# Crystals of space group Pmm2 and their calculated mean nearest-neighbour distance, density, transverse speed of sound and shear modulus

The mean nearest-neighbour distance, density, transverse speed of sound and shear modulus given below for 13 crystals of space group Pmm2 come from calculations with PET-OMAD-S in UPET.

```
crystal        mean nearest-neighbour distance (Å)  density (g/cm³)  transverse speed of sound (km/s)  shear modulus (GPa)
TaMoN2                                      2.1854           12.332                               3.7               170.41
LaAuBiSb                                    3.0789           10.599                               1.6                26.23
WMoSiC                                      2.2750           10.454                               2.8                83.32
PdPtS2                                      2.3054            8.275                               1.6                21.61
Ti2WMoSi4                                   2.5954            7.084                               3.0                64.34
GeSn6C5                                     2.2189            6.663                               3.1                64.97
GaInSbN                                     2.2081            6.349                               1.7                17.43
Mg2ZnCdHg2Te6                               2.7621            5.846                               1.4                12.23
In2SbAs                                     2.6955            5.655                               1.9                20.49
MgZn5Te6                                    2.6416            5.358                               1.9                20.33
Si2Ge3Sn3                                   2.5335            4.995                               2.3                26.65
LiScTeS                                     2.4958            4.046                               2.9                32.96
SrCaAsI                                     2.9129            3.168                               1.0                 3.13
```

There is a general tendency for the shear modulus to be higher where the transverse speed of sound is higher. A counterexample is MgZn5Te6, whose transverse speed of sound (1.9 km/s) is higher than that of LaAuBiSb (1.6 km/s) but whose shear modulus (20.33 GPa) is lower than the value for LaAuBiSb (26.23 GPa). The 3 crystals that contain molybdenum have a mean shear modulus of 106.02 GPa, compared with 24.60 GPa for the others.